**Results for crystals of space group I-4 that contain oxygen: effective electron mass, lattice parameter a and band gap**

Listed below are the effective electron mass, lattice parameter a and band gap of 7 crystals of space group I-4 that contain oxygen, as calculated with r2SCAN in GPAW.

```
crystal    electron mass (mₑ)  a (Å)  band gap (eV)
BaSrCaWO6               1.017  5.844           3.50
GeSnO4                  0.493  5.380           3.52
SnSiO4                  0.577  5.247           4.07
AlPO4                   0.551  4.982           6.52
BeSO4                   0.588  4.505           7.82
BAsO4                   0.658  4.486           5.38
BPO4                    0.556  4.349           8.24
```

Of all crystals here, BPO4 comes out with the smallest lattice parameter a, 4.349 Å. At the other end is BaSrCaWO6, with 5.844 Å. On the whole, a larger band gap tends to come with a smaller lattice parameter a. An exception: AlPO4 has a band gap of 6.52 eV and BAsO4 one of 5.38 eV, so the band gap of AlPO4 is larger. Even so, the lattice parameter a of AlPO4 (4.982 Å) is larger than that of BAsO4 (4.486 Å).